Calculated defect formation energy, maximum shift of a host atom and outward shift of the neighbours across bismuth vacancies in crystals that contain selenium

The table below lists the defect formation energy, maximum shift of a host atom and outward shift of the neighbours of 8 bismuth vacancies in crystals that contain selenium, all calculated with PBE+D3(BJ) in VASP 6.6.1.

| crystal | crystal structure | defect | defect formation energy (eV) | max. shift of a host atom (Å) | mean outward shift of neighbours (Å) |
|---|---|---|---|---|---|
| BiSeI | Pnma | Bi vacancy, cell of 23 atoms | 2.77 | 1.7 | -0.56 |
| BiSbTe2Se | Cm | Bi vacancy (next to 1 Se and 5 Te), cell of 29 atoms | 1.84 | 0.5 | -0.06 |
| Bi6Te5Se | P3m1 | Bi vacancy (site 6 of 6), cell of 35 atoms | 1.59 | 0.4 | -0.42 |
| Bi4SeS | P-3m1 | Bi vacancy (next to 3 Bi and 3 S), cell of 35 atoms | 0.99 | 0.4 | -0.20 |
| Bi4Se3 | R-3m | Bi vacancy (next to 3 Bi and 3 Se), cell of 27 atoms | 0.97 | 0.3 | -0.16 |
| Bi2Sb2Te5Se | R3m | Bi vacancy (site 1 of 2), cell of 29 atoms | 2.47 | 0.2 | -0.10 |
| BiSe | P-3m1 | Bi vacancy (site 3 of 3), cell of 35 atoms | 1.68 | 0.2 | 0.04 |
| Bi2Te2Se | R-3m | Bi vacancy, cell of 34 atoms | 2.70 | 0.1 | 0.01 |

There is a general tendency for the outward shift of the neighbours to be smaller in crystals whose maximum shift of a host atom is larger. Exceptions exist. For the Bi vacancy in BiSbTe2Se, the maximum shift of a host atom is 0.5 Å and the outward shift of the neighbours -0.06 Å, for the Bi vacancy in Bi4Se3 they are 0.3 Å and -0.16 Å, so the maximum shift of a host atom of the Bi vacancy in BiSbTe2Se is larger while its outward shift of the neighbours is larger.